### The density of states near the Fermi level, distance to the site's neighbours and change in volume per atom of point defects in crystals that contain niobium

Using PBE as implemented in the unnamed plane-wave code, the density of states near the Fermi level, distance to the site's neighbours and change in volume per atom were computed for 12 point defects in crystals that contain niobium. The table summarizes these values.

```
crystal	crystal structure	defect	DOS within 0.4 eV of the Fermi level (states/eV per atom)	mean distance to neighbours (Å)	change in volume (%)
NbReSi	P-62m	As-doped, cell of 27 atoms	0.506	2.59	1.379
TiNbSiGe	Cm	Sc-doped, cell of 32 atoms	0.497	2.91	0.915
Nb5C2N3	Cm	Ta-doped, cell of 30 atoms	0.451	2.24	-0.009
NbCrN	P4/nmm	Mo-doped, cell of 24 atoms	0.394	2.13	1.463
NbMo3C2N2	P3m1	O-doped, +1.2% biaxial strain in the (0001) plane, cell of 32 atoms	0.332	2.27	0.189
TiTa2NbC4	R3m	Hf-doped, cell of 32 atoms	0.324	2.26	1.331
NbSiC2	Cm	12.5% Sb, +1.2% biaxial strain in the (11-20) plane	0.318	2.13	1.274
TiNbAl6	Cmmm	2.78% Sn	0.316	2.90	0.863
Hf2Ta3Nb3C8	Cm	6.25% O	0.297	2.36	0.058
TaNbP2	Imm2	6.25% As	0.245	2.59	0.632
Ta2NbN3	P-6	S-doped, cell of 36 atoms	0.183	2.34	2.780
TaNb2N3	Amm2	11.1% W	0.084	2.20	-0.278
```

The change in volume per atom ranges from -0.278 % for TaNb2N3 with 11.1% W to 2.780 % for S-doped Ta2NbN3. No clear connection between the change in volume per atom and the density of states near the Fermi level can be seen among these crystals.